The table contains 6 crystals of space group P-3m1. For each crystal it shows the elastic constant C33, volume per atom, bulk modulus and effective electron mass, calculated with LDA in GPAW.

```
crystal   C33 (GPa)  volume per atom (Å³)  bulk modulus (GPa)  electron mass (mₑ)
BaCa2Sb2       43.2                  36.3               35.21                 0.5
Sc2Se3         42.0                  22.9               36.55                 0.5
Ba2SnS3        77.7                  28.5               54.90                 0.3
MgH2O2        112.8                   7.4               73.06                 0.4
Mg2SnS3       134.3                  19.1               76.64                 0.4
Y2InN3        328.8                  13.3              185.35                 0.4
```

As a rule of thumb for this table, the higher the bulk modulus, the higher the elastic constant C33. Not every pair of crystals follows it. The tendency does not hold for Sc2Se3 and BaCa2Sb2. For Sc2Se3, the bulk modulus is 36.55 GPa and the elastic constant C33 is 42.0 GPa. For BaCa2Sb2, they are 35.21 GPa and 43.2 GPa. So Sc2Se3 has the higher bulk modulus but the lower elastic constant C33. Y2InN3 has the highest bulk modulus, 185.35 GPa. BaCa2Sb2 has the lowest, 35.21 GPa.